## Minimum direct gaps, crystals of space group R-3c

This table gives 15 crystals of space group R-3c with their minimum direct gaps, calculated in GPAW 26.7.0 with PW91. All structures had been relaxed with PBE before these calculations. The mean atomic mass is fixed by the formula and is not a result of the runs.

| crystal | mean atomic mass (u) | minimum direct gap (eV) |
|---|---|---|
| ScInSe3 | 79.3 | 1.05 |
| In2O3 | 55.5 | 0.98 |
| LaFeO3 | 48.6 | 0.67 |
| LaCrO3 | 47.8 | 1.51 |
| Ga2S3 | 47.1 | 0.43 |
| Y2O3 | 45.2 | 4.64 |
| Ga2O3 | 37.5 | 2.58 |
| CdCO3 | 34.5 | 3.55 |
| LiNbO3 | 29.6 | 2.32 |
| GaBO3 | 25.7 | 3.71 |
| ZnCO3 | 25.1 | 4.49 |
| Al2O3 | 20.4 | 5.90 |
| CaCO3 | 20.0 | 5.09 |
| NaNO3 | 17.0 | 3.28 |
| MgCO3 | 16.9 | 5.62 |

Minimum direct gap is largest for Al2O3 (5.90 eV) and smallest for Ga2S3 (0.43 eV). On the whole, minimum direct gap runs against mean atomic mass: the higher the mean atomic mass, the smaller the minimum direct gap, with exceptions.

Compare Y2O3 and NaNO3. Y2O3 has a higher mean atomic mass (45.2 u vs 17.0 u), but its minimum direct gap is larger: 4.64 eV vs 3.28 eV. A further exception is ScInSe3 versus Ga2S3. Despite the higher mean atomic mass of ScInSe3, 79.3 u against 47.1 u, its minimum direct gap is larger, 1.05 eV against 0.43 eV.